Sheets that contain iodine: band gap and electron affinity

For each of 6 sheets that contain iodine, the table gives band gap and electron affinity. Values are results of LDA calculations carried out with Quantum ESPRESSO 7.5.

| crystal | form | band gap (eV) | electron affinity (eV) |
|---|---|---|---|
| MgIBr | single layer | 3.4 | 2.840 |
| PbIF | single layer | 2.2 | 4.456 |
| CdI2 | 3 layers | 2.1 | 4.199 |
| PbI2 | turned 180°, I over a deeper I | 2.2 | 4.043 |
| LiGaI4 | single layer | 0.7 | 5.416 |
| ZrHfI2N2 | single layer | 0.7 | 4.407 |

Of the crystals listed, LiGaI4 has the largest electron affinity, at 5.416 eV, and MgIBr the smallest, at 2.840 eV. Crystals with a larger band gap tend to have a smaller electron affinity, though not in every case. A counterexample is PbIF against CdI2: its band gap is larger (2.2 eV against 2.1 eV), but its electron affinity of 4.456 eV is larger than the 4.199 eV of CdI2.